Computed effective hole mass and minimum direct gap for crystals of three elements

We calculated the effective hole mass and minimum direct gap of 9 crystals of three elements with GLLB-SC, using GPAW, and collected the results in the table. The structures used here come from an earlier relaxation with HSE06, a different method. You can get the mean atomic mass from the formula alone, without any calculation of the crystal.

```
crystal            mean atomic mass (u)  hole mass (mₑ)  minimum direct gap (eV)
SnPb5Te6 (C2/m)                     160            0.13                     1.05
MgGeAs2 (I-42d)                      62            0.22                     1.60
Al3GaP4 (Amm2)                       34            0.34                     2.74
Al3BP4 (Amm2)                        27            0.37                     1.73
Mg5TeSe4 (I4/m)                      57            0.44                     3.58
Ba5TeSe4 (I4/m)                     113            0.57                     3.83
Ba3Se2S (Immm)                      100            0.62                     4.28
ZnGeO3 (R-3)                         37            2.32                     4.71
HfSiO4 (I4_1/amd)                    45            2.43                     9.06
```

Start with the extremes: the minimum direct gap is largest for HfSiO4, at 9.06 eV, and smallest for SnPb5Te6, at 1.05 eV. Compare the minimum direct gap and effective hole mass columns: a larger minimum direct gap tends to go with a larger effective hole mass. Not every pair follows this. For Al3GaP4 and Al3BP4 the minimum direct gap is 2.74 eV and 1.73 eV, and the effective hole mass is 0.34 mₑ and 0.37 mₑ, so Al3GaP4 has the larger minimum direct gap but the smaller effective hole mass.